# Calculated band gap and surface energy of films that contain indium

I calculated the band gap and surface energy of 15 films that contain indium with PBEsol, using VASP, and collect the results in the table below.

<table>
<tr><th>crystal</th><th>crystal structure</th><th>film</th><th>band gap (eV)</th><th>surface energy (J/m²)</th></tr>
<tr><td>AlInO3(100)</td><td>C2/m</td><td>12.6 Å</td><td>2.544</td><td>0.489</td></tr>
<tr><td>AlInAs2(11-20)</td><td>P3m1</td><td>4.1 Å</td><td>1.858</td><td>0.514</td></tr>
<tr><td>InI(001)</td><td>Cmcm</td><td>9.4 Å</td><td>1.580</td><td>0.184</td></tr>
<tr><td>ScAlInN3(010)</td><td>Imm2</td><td>6.7 Å</td><td>1.509</td><td>1.016</td></tr>
<tr><td>In2O3(0001)</td><td>R-3c</td><td>9.7 Å</td><td>1.428</td><td>1.212</td></tr>
<tr><td>Ga2In2SbAs3(010)</td><td>Cm</td><td>4.2 Å</td><td>1.346</td><td>0.433</td></tr>
<tr><td>In2AsP(11-20)</td><td>P3m1</td><td>6.3 Å</td><td>1.078</td><td>0.574</td></tr>
<tr><td>YSc2InN4(100)</td><td>I-4m2</td><td>9.3 Å</td><td>0.980</td><td>1.040</td></tr>
<tr><td>Ga3In2As5(100)</td><td>C2</td><td>13.8 Å</td><td>0.826</td><td>0.816</td></tr>
<tr><td>AlIn2Sb3(010)</td><td>Imm2</td><td>13.6 Å</td><td>0.682</td><td>0.452</td></tr>
<tr><td>In3SbP2(010)</td><td>Imm2</td><td>19.4 Å</td><td>0.337</td><td>0.676</td></tr>
<tr><td>Al2Ga2InAs5(11-20)</td><td>R3m</td><td>6.1 Å</td><td>0.226</td><td>0.715</td></tr>
<tr><td>ScIn3(111)</td><td>Cu3Au type</td><td>10.3 Å</td><td>0.000</td><td>0.724</td></tr>
<tr><td>In5Ag2(100)</td><td>C2/m</td><td>5.0 Å</td><td>0.000</td><td>0.602</td></tr>
<tr><td>In3As2N(100)</td><td>I-4m2</td><td>8.1 Å</td><td>0.000</td><td>0.528</td></tr>
</table>

In this table I find no clear relation between the band gap and the surface energy. Averaged over the 3 crystals that contain scandium, the surface energy is 0.927 J/m². For the other crystals the mean is 0.600 J/m².